Listed below are the band gaps of 9 crystals that contain tellurium, as calculated with HSE06@PBE in GPAW. The crystal structures had been relaxed with PBE before these calculations. The mean atomic mass in the table is not a calculated result. It follows directly from the formula.

<table>
<tr><th>crystal</th><th>band gap (eV)</th><th>mean atomic mass (u)</th></tr>
<tr><td>Ba3Zn3AsPTeO14 (P3)</td><td>4.408</td><td>46.3</td></tr>
<tr><td>MgZn2Te3 (Pmm2)</td><td>2.153</td><td>89.6</td></tr>
<tr><td>Mg4TeSeS2 (P3m1)</td><td>2.062</td><td>46.0</td></tr>
<tr><td>La2MgP2Te (P-6m2)</td><td>1.921</td><td>81.9</td></tr>
<tr><td>Mg4Te2SeS (Imm2)</td><td>1.655</td><td>57.9</td></tr>
<tr><td>ZnCdTe2 (I-42d)</td><td>1.517</td><td>108.2</td></tr>
<tr><td>TlAgTe (Pnma)</td><td>1.128</td><td>146.6</td></tr>
<tr><td>Pb6Te5O (C2/m)</td><td>0.961</td><td>158.1</td></tr>
<tr><td>MgPbTeSe (R3m)</td><td>0.950</td><td>109.5</td></tr>
</table>

- Ba3Zn3AsPTeO14 has the largest band gap of all entries (4.408 eV), while MgPbTeSe has the smallest (0.950 eV).
- In most cases, the crystal with the higher mean atomic mass has the smaller band gap.
- This does not hold for MgZn2Te3 and Mg4Te2SeS. The mean atomic mass of MgZn2Te3 is higher (89.6 u against 57.9 u), but its band gap of 2.153 eV is larger than the 1.655 eV of Mg4Te2SeS.
- The mean atomic mass is almost equal for Ba3Zn3AsPTeO14 (46.3 u) and Mg4TeSeS2 (46.0 u). Their band gap differs clearly, with 4.408 eV against 2.062 eV.
- Among the entries, 3 crystals contain zinc. Their band gap averages 2.693 eV, and that of the other crystals 1.446 eV.